Computed maximum shift of a host atom and density of states near the Fermi level of point defects in crystals that contain titanium

For 13 point defects in crystals that contain titanium, the table gives the maximum shift of a host atom and density of states near the Fermi level as calculated with r2SCAN+D3(BJ)-ATM. The calculations were run in the unnamed plane-wave code.

| crystal | crystal structure | defect | max. shift of a host atom (Å) | DOS within 0.4 eV of the Fermi level (states/eV per atom) |
|---|---|---|---|---|
| Ti6Ga2C | P4/mmm | Ti vacancy (12-fold site), cell of 35 atoms | 0.212 | 0.90 |
| Zr3Ti3SiGe2 | P-62m | Ge vacancy, cell of 26 atoms | 0.036 | 0.66 |
| Ti5Ge3N | P6_3/mcm | Ti vacancy (8-fold site), cell of 35 atoms | 0.106 | 0.58 |
| Zr3TiTe7Se | P3m1 | Ti-on-Te antisite (site 6 of 7), cell of 36 atoms | 0.182 | 0.58 |
| Ti3VSi2C2 | P3m1 | C vacancy (next to 6 Ti), cell of 31 atoms | 0.050 | 0.52 |
| HfTiIr2Si4 | Pm | Hf vacancy, cell of 31 atoms | 0.315 | 0.47 |
| Ti3Mo3P4C2 | P-3m1 | P-on-C antisite, cell of 48 atoms | 0.156 | 0.41 |
| Zr2HfTiSi4 | Pm | Hf vacancy, cell of 31 atoms | 0.125 | 0.40 |
| ZrTi4N5 | R-3m | Zr vacancy, cell of 39 atoms | 0.081 | 0.37 |
| TiReSi | P-62m | Re-on-Si antisite (6-fold site), cell of 27 atoms | 0.100 | 0.34 |
| TiTaAlC | P6_3mc | Ta-on-Ti antisite, cell of 32 atoms | 0.022 | 0.31 |
| Ti3WC4 | R-3m | C vacancy (next to 3 Ti and 3 W), cell of 31 atoms | 0.071 | 0.25 |
| TiMoSi2C4 | P3m1 | Si vacancy (site 2 of 2), cell of 31 atoms | 0.298 | 0.24 |

The density of states near the Fermi level does not follow the maximum shift of a host atom in any obvious pattern here. Of all the crystals here, the Ti vacancy in Ti6Ga2C has the highest density of states near the Fermi level (0.90 states/eV per atom), while the Si vacancy in TiMoSi2C4 has the lowest (0.24 states/eV per atom).